## Net spin moments per atom computed for a set of crystals of space group P-6m2

The table lists net spin moments per atom for 10 crystals of space group P-6m2, calculated with r2SCAN in the unnamed code. Before these calculations, all structures were relaxed with PBEsol. The mean atomic mass depends only on the formula of a crystal and is therefore not part of the calculated results.

```
crystal     net moment per atom (μB)  mean atomic mass (u)
MnMoN2                           0.0                  44.7
In2CuSnO6                        0.1                  50.8
GaFe6Sn                          1.8                  65.4
Co3Pd                            1.4                  70.8
Co3Ir                            1.5                  92.3
LaCeCu2Sn2                       0.2                 107.3
Gd2GaAu2P                        2.4                 134.9
Gd2GaAu2As                       2.4                 142.2
Gd2GaAu2Sb                       2.4                 150.0
Gd2GaAu2Bi                       2.5                 164.5
```

The net spin moment per atom ranges from 0.0 μB for MnMoN2 to 2.5 μB for Gd2GaAu2Bi. On the whole, net spin moment per atom and mean atomic mass rise together in this table: where the net spin moment per atom is larger, the mean atomic mass is mostly higher too. A departure from this pattern is seen for GaFe6Sn and LaCeCu2Sn2. Their net spin moments per atom are 1.8 μB and 0.2 μB, so GaFe6Sn has the larger net spin moment per atom, but the mean atomic masses are 65.4 u and 107.3 u, so the mean atomic mass of GaFe6Sn is lower. The mean net spin moment per atom is 2.3 μB for the 5 crystals that contain gallium and 0.6 μB for all other entries.